### Crystals that contain niobium: minimum optical phonon frequency, maximum zone-centre phonon frequency without LO shift and volume per atom

This section reports the minimum optical phonon frequency, maximum zone-centre phonon frequency without LO shift and volume per atom of 8 crystals that contain niobium. The values were computed at the vdW-DF-cx level using SIESTA 5.4.2. The column of mean atomic masses is derived from the formula, not from the calculations.

\begin{tabular}{lrrrrr}
\hline
crystal & structure & min. optical phonon at Γ (cm⁻¹) & max. phonon at Γ, no LO shift (cm⁻¹) & mean atomic mass (u) & volume per atom (Å³) \\
\hline
NbMo2 & Fmmm & 149.20 & 240 & 94.94 & 16.1 \\
NbPI & P-6m2 & 21.44 & 289 & 83.59 & 22.4 \\
TaNbC2 & R-3m & 104.78 & 675 & 74.47 & 11.1 \\
NaNbSe2 & P6\_3/mmc & 39.48 & 313 & 68.46 & 20.5 \\
NbBiO4 & Cmmm & -163.40 & 735 & 60.98 & 14.4 \\
SrNbO3 & cubic perovskite & 106.21 & 627 & 45.70 & 13.1 \\
LiNbCl6 & R-3 & 92.09 & 364 & 39.07 & 22.7 \\
NbAlO4 & P2\_12\_12 & 141.44 & 826 & 30.65 & 10.2 \\
\hline
\end{tabular}

The table shows a tendency for the maximum zone-centre phonon frequency without LO shift to decrease as the volume per atom increases. The tendency does not hold for LiNbCl6 and NbMo2: LiNbCl6 has the larger volume per atom, 22.7 Å³ against 16.1 Å³, but a higher maximum zone-centre phonon frequency without LO shift, 364 cm⁻¹ against 240 cm⁻¹.

The volume per atom ranges from 10.2 Å³ for NbAlO4 to 22.7 Å³ for LiNbCl6. The mean volume per atom is 12.6 Å³ for the 3 crystals that contain oxygen. It is 18.6 Å³ for all other crystals in the table.

Negative entries in the phonon table are to be read as imaginary frequencies. An imaginary frequency means that the structure cannot remain stable in this form.